## Mean nearest-neighbour distance and work function, computed for films that contain magnesium

This table contains 16 films that contain magnesium with their mean nearest-neighbour distance and work function, calculated with PBE in the unnamed plane-wave code.

```
crystal             crystal structure                     film  mean nearest-neighbour distance (Å)  work function (eV)
MgZn2CdO4(010)                   Amm2                    4.0 Å                                1.959                5.60
MgHgS2(110)                    P4/mmm                   13.6 Å                                2.651                4.86
MgCoCu4O6(100)                      –   8 Å, Mg at the surface                                1.896                4.75
MgCdO2(10-10)                    R-3m                    4.5 Å                                2.018                4.67
CaMgSb4(010)                        –   9 Å, Mg at the surface                                2.967                4.19
Mg2Sn2As3(11-20)                  R3m                   10.1 Å                                2.655                4.18
MgAl2In3(10-10)                     –  10 Å, Al at the surface                                2.830                4.06
Mg2Ti2GaTlAg2(110)                  –  10 Å, Ga at the surface                                2.818                4.05
Mg2Ti2TlAg2Pb(110)                  –  10 Å, Pb at the surface                                2.863                3.98
Mg2ZnAg(110)                  Heusler                   14.1 Å                                2.862                3.98
Mg2Ag15Pd3(100)                     –  10 Å, Mg at the surface                                2.862                3.96
MgPb(10-10)                      R-3m                    9.3 Å                                3.047                3.68
MgAlIn5(100)                        –  12 Å, Mg at the surface                                3.067                3.66
Mg3ZnIn2(010)                   P-62m                   14.9 Å                                2.994                3.64
MgAl(11-20)                      R-3m                    9.2 Å                                2.883                3.54
LaMg(110)                   CsCl type                   16.8 Å                                3.392                3.19
```

Crystals with a larger work function tend to have a smaller mean nearest-neighbour distance. One exception: work function is 4.19 eV for CaMgSb4(010) and 3.98 eV for Mg2ZnAg(110), while mean nearest-neighbour distance is 2.967 Å for CaMgSb4(010) and 2.862 Å for Mg2ZnAg(110), so the mean nearest-neighbour distance of CaMgSb4(010) is larger despite its larger work function.